## Notes on crystals of space group P4/mmm that contain oxygen: band gaps

This table gives the band gaps of 10 crystals of space group P4/mmm that contain oxygen. The values are results of calculations with revPBE in VASP. Each structure had first been relaxed with a different method, PBEsol. The mean atomic mass in the table was not computed. It is fixed by the chemical formula.

| crystal | band gap (eV) | mean atomic mass (u) |
|---|---|---|
| SrCoNO2 | 0.00 | 38.5 |
| SrCoAsO2 | 0.00 | 50.7 |
| SrCoCO2 | 0.00 | 38.1 |
| SrCoPO2 | 0.00 | 41.9 |
| Ba2HfTiO6 | 2.44 | 59.7 |
| Ba2TiSnO6 | 2.52 | 53.7 |
| SrHf2SnO6 | 3.03 | 65.9 |
| SrHf2PbO6 | 3.26 | 74.8 |
| BaSrHf2O6 | 3.72 | 67.8 |
| SrCaHf2O6 | 3.79 | 58.1 |

On average, the band gap is 0.00 eV for the 4 crystals that contain cobalt, and 3.13 eV for the rest. Crystals with a larger band gap tend to have a higher mean atomic mass as well. The rule is not strict. SrCaHf2O6 is an exception. Its band gap is larger than that of SrHf2SnO6 (3.79 eV against 3.03 eV). Yet its mean atomic mass, 58.1 u, is lower than that of SrHf2SnO6, 65.9 u.